Calculated volume per atom, minimum direct gap and effective electron mass for crystals of space group Pnma

For 17 crystals of space group Pnma, the volume per atom, minimum direct gap and effective electron mass were calculated with r2SCAN using VASP, and the results are collected in the table below.

| crystal | volume per atom (Å³) | minimum direct gap (eV) | electron mass (mₑ) |
|---|---|---|---|
| CaCo2O4 | 9.351 | 1.224 | 1.873 |
| CsBaI3 | 50.794 | 4.184 | 1.030 |
| TaVO5 | 16.526 | 2.526 | 0.726 |
| SrZrO3 | 13.930 | 4.279 | 0.692 |
| ScGaO3 | 10.084 | 5.105 | 0.589 |
| CaF2 | 12.336 | 8.667 | 0.581 |
| Sc2Se3 | 21.320 | 0.506 | 0.578 |
| CsPbI3 | 46.621 | 2.921 | 0.544 |
| NaZnF3 | 11.540 | 4.612 | 0.499 |
| AlPO4 | 9.840 | 6.617 | 0.466 |
| LuYO3 | 13.543 | 4.962 | 0.464 |
| GaPO4 | 10.549 | 4.702 | 0.434 |
| InPO4 | 12.435 | 3.846 | 0.411 |
| Ba2CdO3 | 18.163 | 2.610 | 0.387 |
| CuSbS2 | 20.919 | 0.976 | 0.372 |
| TlPbI3 | 41.835 | 2.835 | 0.347 |
| Sr2Ge | 33.706 | 0.666 | 0.255 |

Of the crystals listed, CaCo2O4 has the largest effective electron mass, at 1.873 mₑ, and Sr2Ge the smallest effective electron mass, at 0.255 mₑ. Within this set, knowing the volume per atom of a crystal says little about its effective electron mass. The effective electron mass decreases steadily through the series AlPO4 0.466 mₑ, GaPO4 0.434 mₑ, InPO4 0.411 mₑ, which differs only in one element taken from successive rows of the same group.